Below are 15 films that contain gallium. For each, the table gives ionisation energy, mean nearest-neighbour distance and band gap, calculated with r2SCAN in VASP.

| crystal | crystal structure | film | ionisation energy (eV) | mean nearest-neighbour distance (Å) | band gap (eV) |
|---|---|---|---|---|---|
| SrAl2GaAs(11-20) | P3m1 | 8.5 Å | 3.506 | 2.647 | 0.3 |
| Ga2InSb3(010) | Imm2 | 20.2 Å | 4.669 | 2.678 | 0.7 |
| GaIn2Sb2As(010) | Imm2 | 6.6 Å | 4.762 | 2.672 | 0.2 |
| GaIn2Sb3(100) | Imm2 | 9.0 Å | 4.765 | 2.715 | 0.9 |
| GaInSb2(11-20) | R3m | 6.7 Å | 4.817 | 2.701 | 0.3 |
| AlGa2SbAs2(100) | I-4m2 | 6.2 Å | 4.994 | 2.488 | 0.2 |
| AlGa4As5(010) | Cm | 8.1 Å | 5.306 | 2.433 | 1.3 |
| GaAs(11-20) | wurtzite | 8.1 Å | 5.446 | 2.423 | 1.7 |
| GaAlAs2(100) | Pmn2_1 | 8.0 Å | 5.447 | 2.432 | 1.4 |
| Ga2AsN(100) | Pmn2_1 | 7.1 Å | 5.474 | 2.037 | 1.6 |
| GaP(110) | zinc blende | 5.8 Å | 5.648 | 2.334 | 0.7 |
| AlGaInP3(010) | Cm | 7.9 Å | 5.714 | 2.367 | 1.7 |
| GaB2N3(100) | Imm2 | 6.8 Å | 5.933 | 1.583 | 2.4 |
| Ga5P4N(100) | Imm2 | 3.7 Å | 6.010 | 2.113 | 2.4 |
| Al3Ga2P5(010) | Cm | 3.9 Å | 6.138 | 2.277 | 2.5 |

Crystals with a higher ionisation energy mostly have a larger band gap as well. The trend is not strict. Take AlGa2SbAs2(100) and Ga2InSb3(010). AlGa2SbAs2(100) has the higher ionisation energy, 4.994 eV against 4.669 eV. But its band gap is smaller, 0.2 eV against 0.7 eV. GaP(110) and GaAs(11-20) also break the pattern. GaP(110) has the higher ionisation energy, 5.648 eV against 5.446 eV. Yet its band gap is smaller: 0.7 eV against 1.7 eV.